Each of the 16 films with (001) faces that contain oxygen in the table has been treated with LDA in CP2K 2026.2, and the mean nearest-neighbour distance, ionisation energy and band gap given there are the results of these calculations.

| crystal | crystal structure | film | mean nearest-neighbour distance (Å) | ionisation energy (eV) | band gap (eV) |
|---|---|---|---|---|---|
| BiPO4(001) | Cmcm | 10.8 Å | 1.6663 | 7.513 | 3.631 |
| KClO4(001) | – | 7 Å, O at the surface | 1.6684 | 7.505 | 5.425 |
| SiGeO4(001) | P2_1/c | 7.0 Å | 1.6875 | 7.432 | 3.007 |
| Al2Ge2O7(001) | C2/c | 13.7 Å | 1.7215 | 8.072 | 3.656 |
| GeO2(001) | rutile | 5.8 Å | 1.7716 | 8.325 | 2.475 |
| Ga2O3(001) | C2/m | 11.4 Å | 1.8411 | 7.191 | 1.125 |
| CaMoO4(001) | I4_1/a | 5.7 Å | 1.8595 | 7.603 | 3.511 |
| Zr3Si3Se4O8(001) | – | 8 Å, Se at the surface | 1.8648 | 4.856 | 0.333 |
| Ti3SeO5(001) | – | 14 Å, Se at the surface | 1.8761 | 6.650 | 1.366 |
| Ti2SO3(001) | – | 9 Å, S at the surface | 1.8862 | 7.179 | 1.847 |
| Ti2SeO3(001) | – | 9 Å, Se at the surface | 1.9048 | 6.655 | 1.508 |
| TiO2(001) | I4_1/amd | 9.7 Å | 1.9114 | 6.421 | 1.379 |
| ZrTiO4(001) | P2/c | 10.3 Å | 1.9207 | 6.320 | 2.206 |
| SnO2(001) | Pbcn | 10.5 Å | 1.9947 | 7.680 | 0.638 |
| MgZnCdO3(001) | – | 9 Å, Cd at the surface | 2.0943 | 4.797 | 0.146 |
| CaMgZnO3(001) | – | 9 Å, Ca at the surface | 2.0959 | 3.096 | 1.428 |

- Within this set, KClO4(001) shows the largest band gap and MgZnCdO3(001) the smallest.
- Where the band gap is larger, the mean nearest-neighbour distance is usually smaller.
- The tendency is not without exceptions. Thus ZrTiO4(001) has a larger band gap than Ga2O3(001) (2.206 eV against 1.125 eV), yet its mean nearest-neighbour distance is larger: 1.9207 Å compared with 1.8411 Å.